## Results for crystals of space group Pmmm: Debye temperature, Young's modulus and maximum zone-centre phonon frequency without LO shift

Below are the Debye temperature, Young's modulus and maximum zone-centre phonon frequency without LO shift of 11 crystals of space group Pmmm. All values were calculated with PET-OMat-S in UPET 0.3.1.

```
crystal	elastic Debye temperature (K)	Young's modulus (GPa)	max. phonon at Γ, no LO shift (cm⁻¹)
ScCoH2	355	64.70	1509.2
NiS3	423	112.58	340.2
Fe3Co3Ni2	412	173.06	285.4
Fe2CoNi	351	126.37	283.6
Mn2Ni5Pt	431	234.87	272.6
Co3Ag	363	157.94	252.4
FeNi2Pt	367	210.13	244.4
HfTaGa4	295	138.15	241.8
AlAgPtRh	276	134.54	235.9
Zr3Hf	229	82.66	168.0
CuAgAuSn	150	43.30	148.2
```

The lowest maximum zone-centre phonon frequency without LO shift in the table belonged to CuAgAuSn (148.2 cm⁻¹), the highest to ScCoH2 (1509.2 cm⁻¹). On the whole, the maximum zone-centre phonon frequency without LO shift rose with the Debye temperature, though not in every case. This did not hold for Mn2Ni5Pt and ScCoH2. Mn2Ni5Pt had a higher Debye temperature (431 K, against 355 K for ScCoH2), and yet its maximum zone-centre phonon frequency without LO shift was lower: 272.6 cm⁻¹ against 1509.2 cm⁻¹. A close match in Debye temperature between ScCoH2 and Fe2CoNi, 355 K and 351 K, did not carry over to the maximum zone-centre phonon frequency without LO shift, which was 1509.2 cm⁻¹ and 283.6 cm⁻¹.